Crystals that contain carbon: minimum direct gaps

We calculate the minimum direct gaps of 13 crystals that contain carbon with HSE06@PBE, running GPAW, and collect the results in this table. A prior relaxation with PBE+D3(BJ) provides the crystal structures for these calculations. Unlike the other columns, the mean atomic mass follows from the formula rather than from the calculations.

\begin{tabular}{lrrr}
\hline
crystal & structure & mean atomic mass (u) & minimum direct gap (eV) \\
\hline
HC & P-3m1 & 6.5 & 4.858 \\
NaH4C3N3O4 & P-1 & 11.3 & 6.234 \\
SiCO4 & Cmmm & 17.3 & 4.553 \\
Si2CO2 & I-4m2 & 20.0 & 4.090 \\
SiC & P6\_3mc & 20.0 & 4.187 \\
SiC & P6\_3/mmc & 20.0 & 2.304 \\
Si4SnC7 & P-6 & 26.3 & 0.760 \\
GeSiC2 & P-6m2 & 31.2 & 2.308 \\
Si4PbC7 & P-6 & 33.6 & 0.743 \\
Sn2CO2 & I-4m2 & 56.3 & 1.253 \\
K4PbSeC & R3m & 64.9 & 1.727 \\
K4PbTeC & R3m & 71.9 & 1.659 \\
GaBiCS & R3m & 80.7 & 2.201 \\
\hline
\end{tabular}

As a rule, though not without exceptions, the minimum direct gap is smaller where the mean atomic mass is higher. GaBiCS breaks the pattern relative to Si4SnC7. Its mean atomic mass is higher (80.7 u against 26.3 u), while its minimum direct gap is larger (2.201 eV against 0.760 eV). The 3 crystals that contain lead have a mean minimum direct gap of 1.376 eV. The others average 3.275 eV. Si4PbC7 shows the smallest minimum direct gap (0.743 eV), while NaH4C3N3O4 shows the largest (6.234 eV). These results describe crystals that may or may not be made in practice, and some of them exist only on paper.